Listed are 13 crystals of space group Cm that contain sulfur and their volume per atom and Poisson's ratio. The calculations used Stillinger-Weber and were carried out in LAMMPS 22 Jul 2025. The mean atomic mass is given for reference. It is derived from the formula, not computed.

| crystal | volume per atom (Å³) | mean atomic mass (u) | Poisson's ratio |
|---|---|---|---|
| Zn2Cd3Se2S3 | 23.924 | 72.2 | 0.2783 |
| ZnCd4SeS4 | 24.269 | 72.2 | 0.2601 |
| ZnCd5SeS5 | 24.427 | 72.2 | 0.2433 |
| Zn3CdHg2S6 | 22.271 | 75.2 | 0.3341 |
| ZnCd3HgS5 | 23.807 | 76.3 | 0.2799 |
| ZnCd9Hg2S12 | 24.437 | 77.6 | 0.2533 |
| Zn3Cd5Te2Se2S4 | 25.715 | 81.2 | 0.2794 |
| Zn4CdTe2Se2S | 25.376 | 81.9 | 0.3063 |
| Zn2CdTe2S | 26.939 | 88.4 | 0.3187 |
| ZnCdHg4S6 | 24.145 | 97.7 | 0.3280 |
| Cd3HgTe2SeS | 29.930 | 113.0 | 0.2956 |
| Hg5Se2S3 | 26.276 | 125.7 | 0.3405 |
| Cd3Hg2Te4S | 31.829 | 128.1 | 0.3195 |

In most pairs of crystals, the one with the higher Poisson's ratio also has the higher mean atomic mass. Zn3CdHg2S6 and Cd3HgTe2SeS go against this. Although Zn3CdHg2S6 has the higher Poisson's ratio of the two (0.3341 and 0.2956), its mean atomic mass of 75.2 u is lower than the 113.0 u of Cd3HgTe2SeS. Among these crystals, Hg5Se2S3 has the highest Poisson's ratio (0.3405) and ZnCd5SeS5 the lowest Poisson's ratio (0.2433). Whether all of these crystals can be made is not answered by such calculations. Some exist only on paper.